Table of density, density of states near the Fermi level and mean nearest-neighbour distance for crystals that contain niobium

Listed below are 6 crystals that contain niobium with their density, density of states near the Fermi level and mean nearest-neighbour distance, as calculated with HSE12 in the unnamed code. The mean atomic mass listed for each crystal followed from its formula and was not computed.

| crystal | structure | density (g/cm³) | DOS within 0.2 eV of the Fermi level (states/eV per atom) | mean atomic mass (u) | mean nearest-neighbour distance (Å) |
|---|---|---|---|---|---|
| TiNbAl4 | Amm2 | 4.38 | 0.29 | 41.45 | 2.6978 |
| NbS | NiAs type | 6.82 | 0.47 | 62.48 | 2.5030 |
| NbAs | WC type | 8.11 | 0.13 | 83.91 | 2.6080 |
| NbN | WC type | 8.36 | 0.02 | 53.46 | 2.2137 |
| Nb3Sn | Pm-3n | 8.97 | 1.08 | 99.36 | 2.7175 |
| NbRh3 | Cu3Au type | 11.79 | 0.31 | 100.41 | 2.7141 |

Nb3Sn showed the largest mean nearest-neighbour distance in the table (2.7175 Å), while the smallest mean nearest-neighbour distance, 2.2137 Å, was found for NbN. A larger mean nearest-neighbour distance mostly went together with a higher density of states near the Fermi level. The tendency did not hold for TiNbAl4 and NbS. With a larger mean nearest-neighbour distance (2.6978 Å against 2.5030 Å), TiNbAl4 nevertheless had the lower density of states near the Fermi level of the two (0.29 states/eV per atom against 0.47 states/eV per atom). Although the mean nearest-neighbour distance of TiNbAl4 (2.6978 Å) was close to that of Nb3Sn (2.7175 Å), the density of states near the Fermi level differed markedly between them, 0.29 states/eV per atom against 1.08 states/eV per atom.